**Calculated volume per atom and density for crystals that contain nitrogen**

The table listed the volume per atom and density of 8 crystals that contain nitrogen, calculated with HSE06 in VASP 6.6.1.

```
crystal,structure,volume per atom (Å³),density (g/cm³)
Al2PN,P3m1,14.899,2.757
CaHfN2,P4/nmm,15.611,6.557
LiN3,C2/m,10.979,1.851
TiNbN2,P4/mmm,9.945,7.046
AlGaIn2N4,Cmmm,11.045,7.186
Si5SnN8,Pm,11.248,3.914
Si3N4,P31c,10.400,3.200
SiGe5N8,Pm,11.917,5.009
```

The density of a crystal here gave no useful indication of its volume per atom. The relation used was that density equals mean atomic mass over volume per atom. For masses in u and volumes in Å³, this ratio was multiplied by 1.6605 to obtain g/cm³. No crystal in the table exceeded CaHfN2 in volume per atom, which came to 15.611 Å³, and none fell below TiNbN2, at 9.945 Å³.